# A survey of shear modulus, effective hole mass and Debye temperature in crystals that contain antimony

The table below lists the shear modulus, effective hole mass and Debye temperature of 10 crystals that contain antimony, all calculated with PBE in VASP.

```
crystal	shear modulus (GPa)	hole mass (mₑ)	elastic Debye temperature (K)
BaNbSbO6 (P312)	35	2.020	346.91
TaFeSb (half-Heusler)	89	0.959	357.73
TaSbO5 (Cmcm)	75	2.551	472.64
Al3InSb2AsP (Pmm2)	31	0.151	302.77
GaAlSb2 (Pmn2_1)	29	0.075	264.76
Al2In2SbAsP2 (Pmm2)	32	0.133	303.97
Al3In3SbAs3P2 (P31m)	31	0.138	296.78
Al4SbAsP2 (R3m)	39	0.273	402.18
Al4BiSb3 (P-4m2)	27	0.115	257.23
Al4Sb3As (P-43m)	31	0.165	301.06
```

The effective hole mass spans a range from 0.075 mₑ for GaAlSb2 to 2.551 mₑ for TaSbO5. The effective hole mass and the Debye temperature broadly go together: where the effective hole mass is larger, the Debye temperature is usually higher as well. Compare BaNbSbO6 with Al4SbAsP2. Although BaNbSbO6 has the larger effective hole mass (2.020 mₑ versus 0.273 mₑ), its Debye temperature of 346.91 K is lower than that of Al4SbAsP2, which is 402.18 K. The pair of Al4Sb3As and Al2In2SbAsP2 also runs against the trend. The effective hole mass of Al4Sb3As is larger, at 0.165 mₑ compared with 0.133 mₑ for Al2In2SbAsP2, but its Debye temperature of 301.06 K is lower than the 303.97 K found for Al2In2SbAsP2. The 7 crystals that contain aluminium have a mean effective hole mass of 0.150 mₑ, the others one of 1.843 mₑ.